### Computed effective electron mass, effective hole mass and band gap for crystals of space group Pm

We computed the effective electron mass, effective hole mass and band gap of 9 crystals of space group Pm at the PBEsol level in GPAW 26.7.0, and the table gathers the values. The mean atomic mass listed alongside is simply derived from each formula.

| crystal | electron mass (mₑ) | mean atomic mass (u) | hole mass (mₑ) | band gap (eV) |
|---|---|---|---|---|
| Ga4Tl4TeSe2S5 | 0.311 | 96 | 0.48 | 0.32 |
| Na8Tl2Br2Cl7F | 1.103 | 51 | 1.24 | 3.07 |
| Ga4As2BrCl | 0.424 | 68 | 0.65 | 0.73 |
| Si5Ge | 0.323 | 36 | 0.20 | 0.36 |
| Na10In2Se7S | 0.208 | 52 | 0.49 | 1.49 |
| ZnCdHg2S4 | 0.058 | 88 | 0.14 | 0.33 |
| Zn6TeSe3S2 | 0.110 | 68 | 0.26 | 0.75 |
| Y2Au2S3O | 0.471 | 85 | 0.83 | 1.59 |
| Zn7CdTe4Se2S2 | 0.091 | 81 | 0.19 | 0.38 |

At the top end of the effective electron mass values sits Na8Tl2Br2Cl7F with 1.103 mₑ. At the bottom end is ZnCdHg2S4 with 0.058 mₑ. Crystals with a larger effective electron mass tend to have a larger effective hole mass as well, though not necessarily without exceptions. Compare Si5Ge and Na10In2Se7S. Si5Ge has the larger effective electron mass, 0.323 mₑ against 0.208 mₑ, yet the effective hole mass of Si5Ge, at 0.20 mₑ, is smaller than the 0.49 mₑ of Na10In2Se7S. The mean effective electron mass is 0.208 mₑ among the 6 entries that contain sulfur and 0.617 mₑ among those that do not.

It is worth keeping in mind that PBEsol usually yields band gaps smaller than the measured ones.